**Crystals that contain antimony, calculated effective hole mass, density and volume per atom**

Using the unnamed code with HISS, we computed the effective hole mass, density and volume per atom of 7 crystals that contain antimony. The table gives the values. Calculations of this kind do not show whether all of these crystals can be made, and some of them exist only on paper.

```
crystal        structure  hole mass (mₑ)  density (g/cm³)  volume per atom (Å³)
Al6SbAs4P           P3m1            0.29            3.659                23.234
ZnGeSbP       I2_12_12_1            0.18            5.099                23.672
Al2Ga4Sb3P3         P3m1            0.23            4.522                24.208
Al2GaInB2Sb6          C2            0.17            5.348                25.634
ZnGeSb2            I-42d            0.11            5.638                28.093
In6SbAs4P           P3m1            0.16            5.567                28.368
Al2GaIn2Sb5          R3m            0.14            5.161                30.958
```

Of the crystals in the table, ZnGeSb2 had the highest density (5.638 g/cm³) and Al6SbAs4P the lowest density (3.659 g/cm³). The density and the effective hole mass mostly moved in opposite directions: where the density was higher, the effective hole mass was usually smaller. Al2GaInB2Sb6 and Al2GaIn2Sb5 went against the tendency. The density was higher for Al2GaInB2Sb6 (5.348 g/cm³) than for Al2GaIn2Sb5 (5.161 g/cm³), while the effective hole mass of Al2GaInB2Sb6 (0.17 mₑ) was larger than that of Al2GaIn2Sb5 (0.14 mₑ). Taking only the 4 crystals that contain aluminium gave a mean density of 4.672 g/cm³. The other crystals averaged 5.435 g/cm³.